Here you will find 11 point defects in crystals that contain sulfur, each with its outward shift of the neighbours, maximum shift of a host atom and density of states near the Fermi level as calculated in the unnamed code at the r2SCAN+D3(BJ) level.

```
crystal,crystal structure,defect,mean outward shift of neighbours (Å),max. shift of a host atom (Å),DOS within 0.4 eV of the Fermi level (states/eV per atom)
GeSeS,P-3m1,"S-on-Ge antisite (next to 6 Se), cell of 54 atoms",0.0,0.0,0.14
NbMoS4,P-6m2,"Nb vacancy, −1.2% biaxial strain in the (0001) plane, cell of 23 atoms",0.0,0.1,0.25
NbWSeS3,Cm,"Nb-on-W antisite (next to 3 S and 3 Se), cell of 24 atoms",0.0,0.1,0.46
Nb2Se3S,P3m1,"Nb vacancy (next to 6 Se), cell of 23 atoms",0.0,0.1,0.54
TiNb2PtS8,P3m1,"Pt-on-S antisite (site 5 of 8), cell of 36 atoms",0.0,0.1,0.39
ZrMoS4,P-6m2,"Mo-on-Zr antisite, cell of 54 atoms",-0.1,0.1,0.20
NbWMo2S8,Imm2,"S vacancy (site 4 of 4), cell of 23 atoms",-0.1,0.1,0.20
NbW2MoS8,Pmm2,"S-on-W antisite (site 1 of 2), cell of 24 atoms",0.1,0.2,0.15
TaMoSeS3,P3m1,"Ta vacancy, cell of 23 atoms",0.1,0.5,0.19
TaWMoS6,P3m1,"Mo vacancy, cell of 35 atoms",0.1,0.6,0.34
PtTeS,P-3m1,"Pt vacancy (next to 6 Te), cell of 23 atoms",-0.1,0.7,0.24
```

The highest density of states near the Fermi level belongs to the Nb vacancy in Nb2Se3S, and the lowest to the S-on-Ge antisite in GeSeS. No clear link between the density of states near the Fermi level and the outward shift of the neighbours shows up in these results. On average, the density of states near the Fermi level comes to 0.22 states/eV per atom for the 6 crystals that contain molybdenum and to 0.35 states/eV per atom for the remaining ones.